# Calculated ionisation energy, mean nearest-neighbour distance and electron affinity for films that contain indium

For this exercise we calculated the ionisation energy, mean nearest-neighbour distance and electron affinity of 10 films that contain indium with PBE, using VASP 6.6.1, and collected the results in the table.

| crystal | crystal structure | film | ionisation energy (eV) | mean nearest-neighbour distance (Å) | electron affinity (eV) |
|---|---|---|---|---|---|
| GaInAsN(11-20) | – | 8 Å, As at the surface | 5.1 | 2.0972 | 4.6 |
| AlIn4As5(11-20) | R3m | 8.6 Å | 5.0 | 2.6007 | 4.1 |
| GaInAsP(11-20) | P3m1 | 8.3 Å | 5.3 | 2.4369 | 3.9 |
| In3BiP2(100) | – | 7 Å, P at the surface | 4.4 | 2.7096 | 4.3 |
| InSb(11-20) | wurtzite | 9.4 Å | 4.8 | 2.8472 | 3.8 |
| In2CS(11-20) | R3m | 7.7 Å | 4.9 | 2.2635 | 4.4 |
| In2Ge2O7(110) | C2/m | 10.6 Å | 7.4 | 1.8471 | 5.9 |
| AlGaIn2N4(010) | Cm | 5.0 Å | 5.2 | 1.9377 | 4.6 |
| InCuO2(11-20) | R-3m | 8.4 Å | 4.6 | 1.9219 | 4.4 |
| Ga3In2N5(110) | – | 8 Å, In at the surface | 4.7 | 1.9831 | 4.7 |

In most cases, the crystal with the larger mean nearest-neighbour distance has the smaller electron affinity. A counterexample is found in GaInAsN(11-20) and InCuO2(11-20): 2.0972 Å against 1.9219 Å in mean nearest-neighbour distance, so GaInAsN(11-20) has the larger mean nearest-neighbour distance, but 4.6 eV against 4.4 eV in electron affinity, so its electron affinity is larger. A second exception is In3BiP2(100) compared with GaInAsP(11-20): the mean nearest-neighbour distance of In3BiP2(100) is larger (2.7096 Å against 2.4369 Å), yet its electron affinity is larger (4.3 eV against 3.9 eV).